Below are the maximum gap near the Fermi level and substitution energy of 9 point defects in crystals that contain oxygen. Each value comes from a PBEsol calculation carried out in CP2K 2026.2.

```
crystal	crystal structure	defect	max. gap near the Fermi level (eV)	substitution energy (eV)
BaTi2PbO6	I4mm	In-doped, cell of 30 atoms	1.7	6.83
TiO2	P4_2/mnm	Y-doped, cell of 24 atoms	2.0	1.52
HfGeO4	I4_1/a	Al-doped, cell of 24 atoms	4.2	-1.38
LaAlO3	R-3c	Nb-doped, cell of 40 atoms	2.9	6.48
YNbO4	P2/c	Pb-doped, cell of 24 atoms	2.0	8.18
K3NaS2O8	P-3m1	Rb-doped, cell of 42 atoms	5.4	0.17
Y2O3	Ia-3	Au-doped, cell of 40 atoms	1.8	10.51
SnSiO4	Cmmm	Bi-doped, +2% biaxial strain in the (001) plane, cell of 24 atoms	0.9	2.83
CaMoO4	I4_1/a	W-doped, cell of 48 atoms	3.3	-1.12
```

The maximum gap near the Fermi level ranges from 0.9 eV for Bi-doped SnSiO4 up to 5.4 eV for Rb-doped K3NaS2O8. On the whole, the substitution energy is lower where the maximum gap near the Fermi level is larger, although the rule is not strict. One exception is Pb-doped YNbO4, which has a larger maximum gap near the Fermi level than Bi-doped SnSiO4 (2.0 eV against 0.9 eV) but a higher substitution energy (8.18 eV against 2.83 eV).

The defects are neutral, and their energies refer to atoms exchanged with the pure elements.